Here are ionisation energy, band gap and electron affinity of 12 films that contain silicon. Every number comes from an r2SCAN calculation in VASP. Structures were not relaxed at this level but taken from a PBEsol relaxation.

| crystal | crystal structure | film | ionisation energy (eV) | band gap (eV) | electron affinity (eV) |
|---|---|---|---|---|---|
| SiC(110) | zinc blende | 4.6 Å, H-capped | 5.4 | 3.08 | 2.4 |
| Y2Si3N4O3(100) | P-42_1m | 11.4 Å | 4.7 | 2.02 | 2.7 |
| CaMgSi(010) | Pnma | 8.8 Å | 3.4 | 0.47 | 2.9 |
| NaAlSi(100) | P4/nmm | 8.2 Å | 3.4 | 0.20 | 3.2 |
| SiSn(11-20) | P3m1 | 8.5 Å, H-capped | 4.8 | 1.44 | 3.3 |
| Si3Sn(11-20) | R3m | 8.1 Å, H-capped | 4.8 | 1.38 | 3.4 |
| SiGeSn(100) | Imm2 | 8.2 Å, H-capped | 4.6 | 1.15 | 3.5 |
| TaSiC2(11-20) | R3m | 6.4 Å | 4.4 | 0.31 | 4.1 |
| SiO2(100) | Pna2_1 | 12.7 Å | 7.2 | 2.94 | 4.2 |
| MoSi3C4(11-20) | P3m1 | 6.2 Å | 4.7 | 0.19 | 4.5 |
| Si2GeSnC2(010) | Cm | 6.9 Å | 4.9 | 0.38 | 4.6 |
| SiGeO4(110) | I4_1md | 8.6 Å | 9.0 | 3.60 | 5.4 |

The largest band gap in the table belongs to SiGeO4(110) (3.60 eV), the smallest to MoSi3C4(11-20) (0.19 eV). Ionisation energy tends to follow band gap: the entries with a larger band gap mostly show a higher ionisation energy. CaMgSi(010) goes against this: its band gap is larger than that of MoSi3C4(11-20) (0.47 eV against 0.19 eV), yet its ionisation energy is lower (3.4 eV against 4.7 eV). A further exception is Y2Si3N4O3(100) against Si2GeSnC2(010). Y2Si3N4O3(100) has 2.02 eV for band gap and Si2GeSnC2(010) has 0.38 eV, so Y2Si3N4O3(100) has the larger band gap, while the ionisation energy of Y2Si3N4O3(100) (4.7 eV) is lower than that of Si2GeSnC2(010) (4.9 eV).